# Data memo: defect formation energy and maximum shift of a host atom of oxygen vacancies in crystals that contain oxygen

Calculations with PBEsol in VASP 6.6.1 gave the defect formation energy and maximum shift of a host atom shown below for 20 oxygen vacancies in crystals that contain oxygen.

```
crystal	crystal structure	defect	defect formation energy (eV)	max. shift of a host atom (Å)
SiO2	Fddd	O vacancy (site 2 of 2), cell of 35 atoms	1.20	0.28
TiO2	Fd-3m	O vacancy, cell of 23 atoms	1.66	0.15
Ga2Cd3O6	R3m	O vacancy (site 2 of 6), cell of 32 atoms	1.75	0.30
Li2CuO2	Immm	O vacancy, cell of 24 atoms	2.50	0.22
InAgPt3O8	R3m	O vacancy (site 2 of 4), cell of 25 atoms	2.63	0.06
Ba3ZnRu2O9	P-3m1	O vacancy (next to 2 Ru), cell of 29 atoms	3.82	0.13
Mg6ZnCdO8	P4/mmm	O vacancy (next to 2 Cd and 4 Mg), cell of 31 atoms	3.89	0.61
In2SiGeO7	Cm	O vacancy (site 3 of 5), cell of 32 atoms	3.92	0.55
SiGeSnO6	P1	O vacancy (site 5 of 6), cell of 26 atoms	4.04	0.45
HfTi2VO8	Cmmm	O vacancy (next to 1 Hf, 1 Ti and 1 V), cell of 23 atoms	4.79	0.34
HfSnO4	Cmmm	O vacancy (next to 2 Hf and 1 Sn), cell of 23 atoms	4.83	0.66
CuScO2	R-3m	O vacancy, cell of 27 atoms	5.37	0.32
MgZnO2	P4/mmm	O vacancy (next to 4 Mg and 2 Zn), cell of 31 atoms	5.65	0.22
Mg2Mo3O8	P6_3mc	O vacancy (next to 2 Mg and 2 Mo), cell of 25 atoms	5.65	0.20
Ba3ZrTi2O9	Cmm2	O vacancy (next to 1 Ti), cell of 29 atoms	5.67	0.30
AlGa3GeO8	Cm	O vacancy (site 5 of 8), cell of 25 atoms	5.83	0.20
Zr2SiGeO8	I-4	O vacancy (next to 1 Si), cell of 23 atoms	5.84	0.20
TaNbO5	Pm	O vacancy (site 5 of 5), cell of 27 atoms	5.98	0.35
Ba2ZrNbO6	P4/mmm	O vacancy (next to 1 Nb and 1 Zr), cell of 29 atoms	6.51	0.06
Ba2TiNbO6	P4/mmm	O vacancy (next to 2 Nb), cell of 29 atoms	6.58	0.05
```

Sorting by defect formation energy gives no clear ordering of the maximum shift of a host atom. With a defect formation energy of 4.79 eV for the O vacancy in HfTi2VO8 and 4.83 eV for the O vacancy in HfSnO4, the two are almost equal in defect formation energy. Their maximum shift of a host atom, at 0.34 Å and 0.66 Å, is not. Conventions: neutral defects, atoms exchanged with the pure elements.